# Calculated elastic constant C11 and density of crystals of space group P6/mmm that contain silicon

In UPET, with PET-OMAD-S, the elastic constant C11 and density were calculated for 8 crystals of space group P6/mmm that contain silicon, and the table reports the results.

<table>
<tr><th>crystal</th><th>C11 (GPa)</th><th>density (g/cm³)</th></tr>
<tr><td>LaAg3Si2</td><td>117</td><td>7.577</td></tr>
<tr><td>BaLaAl2Si2</td><td>98</td><td>4.277</td></tr>
<tr><td>CaSi2</td><td>97</td><td>2.693</td></tr>
<tr><td>BaLaSi4</td><td>90</td><td>4.759</td></tr>
<tr><td>SrSi2</td><td>78</td><td>3.603</td></tr>
<tr><td>LaMg3Si2</td><td>75</td><td>3.455</td></tr>
<tr><td>BaSi2</td><td>64</td><td>4.388</td></tr>
<tr><td>LaIn3Si2</td><td>62</td><td>6.308</td></tr>
</table>

The highest density in the table belongs to LaAg3Si2 (7.577 g/cm³), the lowest to CaSi2 (2.693 g/cm³). Between the density and the elastic constant C11, no clear relation can be seen in these results. The 5 crystals that contain lanthanum have a mean density of 5.275 g/cm³, the others one of 3.561 g/cm³. For CaSi2 2.693 g/cm³, SrSi2 3.603 g/cm³, BaSi2 4.388 g/cm³, which differ only in one element taken further down its group, the density goes up at each step.